# Table of densities of states near the Fermi level for crystals of space group Pmm2

The table lists the densities of states near the Fermi level of 9 crystals of space group Pmm2, calculated with revTPSS in VASP 6.6.1. All crystal structures were relaxed beforehand with PBEsol. Unlike the other columns, the mean atomic mass was derived from the formula. It cannot be concluded from these calculations that all of the crystals can be made. Some have not been realized outside computation.

```
crystal,mean atomic mass (u),DOS within 0.2 eV of the Fermi level (states/eV per atom)
VWC2,64.70,0.72
Ti2Al5Mo,40.82,0.58
HfTi2VSi4,54.69,0.53
Ti2TaAl5,51.45,0.46
InSbAsP,85.62,0.27
InBAsN,53.64,0.27
CuAg5Sn2,105.04,0.26
Cu3Ag3SnSb,94.34,0.21
Si3Ge3PbC,65.17,0.21
```

A higher density of states near the Fermi level is mostly accompanied by a lower mean atomic mass in this table. An exception is VWC2: its density of states near the Fermi level is higher than that of Ti2TaAl5 (0.72 states/eV per atom against 0.46 states/eV per atom), yet its mean atomic mass is higher (64.70 u against 51.45 u). For the 3 crystals that contain titanium, the mean density of states near the Fermi level is 0.52 states/eV per atom. For the remaining crystals it is 0.32 states/eV per atom.